# Crystals of space group Immm that contain carbon: lattice parameter b, density and lattice parameter a

Here are 6 crystals of space group Immm that contain carbon. The columns show lattice parameter b, density and lattice parameter a. These are calculated values. The method is LDA, and the program is GPAW. The mean atomic mass is known from the formula alone. The calculations do not produce it.

\begin{tabular}{lrrrr}
\hline
crystal & b (Å) & density (g/cm³) & mean atomic mass (u) & a (Å) \\
\hline
LiC & 4.761 & 1.4 & 9.5 & 3.516 \\
TiNb2C3 & 4.368 & 7.2 & 45.0 & 3.091 \\
Hf2TiC3 & 4.494 & 10.8 & 73.5 & 3.173 \\
TiTa2C3 & 4.366 & 11.8 & 74.3 & 3.090 \\
Ta2VC3 & 4.332 & 12.3 & 74.8 & 3.058 \\
HfTa2C3 & 4.462 & 14.4 & 96.1 & 3.151 \\
\hline
\end{tabular}

The top value of the lattice parameter b belongs to LiC: 4.761 Å. The bottom value belongs to Ta2VC3: 4.332 Å. Sort the crystals by lattice parameter b. Then sort them by lattice parameter a. The two orders are the same, with no exception.